## Calculated effective electron mass and formation energy for crystals that contain oxygen

The effective electron mass and formation energy of 8 crystals that contain oxygen were calculated with r2SCAN, using the unnamed code, and are given in the table.

| crystal | electron mass (mₑ) | formation energy (eV/atom) |
|---|---|---|
| Si4GeSnO12 (C222) | 0.80 | -2.508 |
| SiCO4 (C222_1) | 0.55 | -1.951 |
| NaLiH4Cl2O2 (Cmcm) | 0.47 | -1.461 |
| SrCaTi2O6 (Amm2) | 0.69 | -3.424 |
| BaZrAl2O6 (R32) | 1.87 | -3.153 |
| AgBiO2 (R-3m) | 0.45 | -0.654 |
| K4TiCO6 (C2) | 0.63 | -2.144 |
| Na3LiNb4O12 (C2) | 3.04 | -2.699 |

Formation energy spans from -3.424 eV/atom for SrCaTi2O6 to -0.654 eV/atom for AgBiO2. A larger effective electron mass generally goes with a lower formation energy here, though not in every case. Na3LiNb4O12 and SrCaTi2O6 go against this: Na3LiNb4O12 has the larger effective electron mass (3.04 mₑ against 0.69 mₑ) but the higher formation energy (-2.699 eV/atom against -3.424 eV/atom).

These calculations do not show whether all of these crystals can be made. Some exist only on paper.